## Calculated density of states near the Fermi level and defect formation energy of point defects in crystals that contain titanium

Below you will find 7 point defects in crystals that contain titanium, together with their density of states near the Fermi level and defect formation energy. These numbers were calculated using Quantum ESPRESSO and PBEsol.

```
crystal    crystal structure                                                                      defect  DOS within 0.4 eV of the Fermi level (states/eV per atom)  defect formation energy (eV)
ZrTi2                 P6/mmm                                         Ti-on-Zr antisite, cell of 36 atoms                                                        1.2                        -0.010
Ti2ZnPd               P4/mmm  Zn-on-Ti antisite, +2% biaxial strain in the (001) plane, cell of 32 atoms                                                        1.1                         0.086
Ti2NbMoN4               P3m1                           Nb-on-Ti antisite (site 1 of 2), cell of 32 atoms                                                        0.5                         0.647
Ti2AlCu               P4/mmm                                         Ti-on-Cu antisite, cell of 32 atoms                                                        1.0                         0.947
TiTaWC3                 Imm2                                                 W vacancy, cell of 29 atoms                                                        0.3                         3.491
Ti2SnCN2                P3m1                                  N vacancy (next to 6 Ti), cell of 23 atoms                                                        0.3                         3.936
Ti5Te4                  I4/m                                         Ti-on-Te antisite, cell of 27 atoms                                                        0.9                         4.393
```

Broadly speaking, where the density of states near the Fermi level is higher, the defect formation energy is lower. Compare the Ti-on-Te antisite in Ti5Te4 with the W vacancy in TiTaWC3. Although the Ti-on-Te antisite in Ti5Te4 has the higher density of states near the Fermi level of the two (0.9 states/eV per atom and 0.3 states/eV per atom), its defect formation energy of 4.393 eV is higher than the 3.491 eV of the W vacancy in TiTaWC3.